Elemental crystals: Fermi velocity, mean nearest-neighbour distance and density of states near the Fermi level

Here are Fermi velocity, mean nearest-neighbour distance and density of states near the Fermi level of 10 elemental crystals. Every number comes from a vdW-DF calculation in SIESTA.

| crystal | structure | mean Fermi velocity (×10⁵ m/s) | mean nearest-neighbour distance (Å) | DOS within 0.2 eV of the Fermi level (states/eV per atom) |
|---|---|---|---|---|
| W | fcc | 4.63 | 2.877 | 1.33 |
| Ca | fcc | 3.98 | 3.885 | 1.21 |
| Ti | hcp | 2.62 | 2.903 | 1.18 |
| Ti | P6/mmm | 2.08 | 2.730 | 1.02 |
| Ba | bcc | 4.54 | 4.207 | 0.95 |
| Sr | bcc | 3.44 | 4.079 | 0.84 |
| Li | R-3m | 7.75 | 3.047 | 0.49 |
| W | bcc | 7.95 | 2.782 | 0.47 |
| Na | bcc | 11.59 | 3.644 | 0.43 |
| Al | fcc | 14.46 | 2.890 | 0.42 |

The mean nearest-neighbour distance of Ba is the largest in the set (4.207 Å), and that of Ti (P6/mmm) is the smallest (2.730 Å). Knowing the mean nearest-neighbour distance of a crystal here tells you little about its Fermi velocity. W (fcc) and Al have nearly the same mean nearest-neighbour distance (2.877 Å and 2.890 Å) but clearly different Fermi velocity (4.63 ×10⁵ m/s and 14.46 ×10⁵ m/s).